Table of lattice parameter a, transverse speed of sound, longitudinal speed of sound and bulk modulus for crystals with the fcc structure

The table lists the lattice parameter a, transverse speed of sound, longitudinal speed of sound and bulk modulus of 13 crystals with the fcc structure, all calculated with SevenNet-l3i5 in SevenNet 0.13.0.

```json
[
  {"crystal": "Ru", "a (Å)": 3.82, "transverse speed of sound (km/s)": 2.77, "longitudinal speed of sound (km/s)": 6.060, "bulk modulus (GPa)": 318.47},
  {"crystal": "Al", "a (Å)": 4.04, "transverse speed of sound (km/s)": 2.54, "longitudinal speed of sound (km/s)": 6.041, "bulk modulus (GPa)": 75.91},
  {"crystal": "Rh", "a (Å)": 3.85, "transverse speed of sound (km/s)": 2.92, "longitudinal speed of sound (km/s)": 5.808, "bulk modulus (GPa)": 268.70},
  {"crystal": "Tc", "a (Å)": 3.88, "transverse speed of sound (km/s)": 2.20, "longitudinal speed of sound (km/s)": 5.742, "bulk modulus (GPa)": 294.42},
  {"crystal": "Mg", "a (Å)": 4.51, "transverse speed of sound (km/s)": 2.28, "longitudinal speed of sound (km/s)": 5.220, "bulk modulus (GPa)": 35.70},
  {"crystal": "Ti", "a (Å)": 4.11, "transverse speed of sound (km/s)": 1.33, "longitudinal speed of sound (km/s)": 5.149, "bulk modulus (GPa)": 110.72},
  {"crystal": "Re", "a (Å)": 3.93, "transverse speed of sound (km/s)": 2.18, "longitudinal speed of sound (km/s)": 4.931, "bulk modulus (GPa)": 368.13},
  {"crystal": "Ir", "a (Å)": 3.88, "transverse speed of sound (km/s)": 2.37, "longitudinal speed of sound (km/s)": 4.859, "bulk modulus (GPa)": 354.17},
  {"crystal": "Cu", "a (Å)": 3.61, "transverse speed of sound (km/s)": 2.12, "longitudinal speed of sound (km/s)": 4.832, "bulk modulus (GPa)": 155.39},
  {"crystal": "Co", "a (Å)": 3.52, "transverse speed of sound (km/s)": 2.65, "longitudinal speed of sound (km/s)": 4.529, "bulk modulus (GPa)": 99.50},
  {"crystal": "Ca", "a (Å)": 5.53, "transverse speed of sound (km/s)": 2.14, "longitudinal speed of sound (km/s)": 3.973, "bulk modulus (GPa)": 15.27},
  {"crystal": "Pt", "a (Å)": 3.98, "transverse speed of sound (km/s)": 1.66, "longitudinal speed of sound (km/s)": 3.963, "bulk modulus (GPa)": 247.76},
  {"crystal": "Th", "a (Å)": 5.05, "transverse speed of sound (km/s)": 1.31, "longitudinal speed of sound (km/s)": 2.660, "bulk modulus (GPa)": 57.31}
]
```

Ru has the highest longitudinal speed of sound in the table, 6.060 km/s, and Th has the lowest, at 2.660 km/s. There is a tendency for the transverse speed of sound to be higher in crystals whose longitudinal speed of sound is higher.

The tendency does not hold for Tc and Co. The longitudinal speed of sound of Tc is higher (5.742 km/s against 4.529 km/s), but its transverse speed of sound is lower (2.20 km/s against 2.65 km/s). The longitudinal speed of sound hardly separates Rh from Tc (5.808 km/s against 5.742 km/s). Their transverse speeds of sound, 2.92 km/s and 2.20 km/s, differ clearly.